### A table of density, minimum direct gap and lattice parameter a for crystals of space group P3m1

For 6 crystals of space group P3m1 I computed the density, minimum direct gap and lattice parameter a with B1WC in VASP 6.6.1. The table gives the results.

```
crystal,density (g/cm³),minimum direct gap (eV),a (Å)
TiZnN2,5.663,2.515,3.04
MgHgTe2,5.935,1.082,4.57
ZrZnN2,6.368,3.940,3.26
HgCdTe2,6.935,0.669,4.58
HgZnTe2,7.014,0.926,4.42
HfZnN2,9.592,3.852,3.22
```

ZrZnN2 has the largest minimum direct gap in the table (3.940 eV), and HgCdTe2 has the smallest minimum direct gap (0.669 eV). The minimum direct gap and the lattice parameter a tend to run against each other: a larger minimum direct gap mostly comes with a smaller lattice parameter a. One exception is ZrZnN2: its minimum direct gap is larger than that of TiZnN2 (3.940 eV against 2.515 eV), yet its lattice parameter a is larger (3.26 Å against 3.04 Å). Replacing one element by the next in its group, as in TiZnN2 2.515 eV, ZrZnN2 3.940 eV, HfZnN2 3.852 eV, moves the minimum direct gap up and down rather than steadily.